Calculated values of mean nearest-neighbour distance and surface energy for 9 films with (001) faces follow. Method: MACE-MPA-0. Program: MACE.

```
crystal         crystal structure    film  mean nearest-neighbour distance (Å)  surface energy (J/m²)
CoB(001)                     Pnma   7.8 Å                                1.928                   2.58
Ni2Cu5(001)                  C2/m  14.9 Å                                2.511                   1.77
CoPd(001)                    C2/m   4.4 Å                                2.479                   1.67
HfSO(001)                   P2_13   8.4 Å                                2.158                   1.38
PtSi(001)                    Pnma   6.0 Å                                2.447                   1.27
Co2GeSeS2(001)               P2_1  16.6 Å                                2.268                   0.70
Ba2ZrO4(001)               I4/mmm   6.7 Å                                2.340                   0.59
PdSb2(001)                   C2/c   9.0 Å                                2.650                   0.56
ZnS2(001)                    Pa-3   9.0 Å                                2.213                   0.21
```

Knowing the mean nearest-neighbour distance says little here about the surface energy.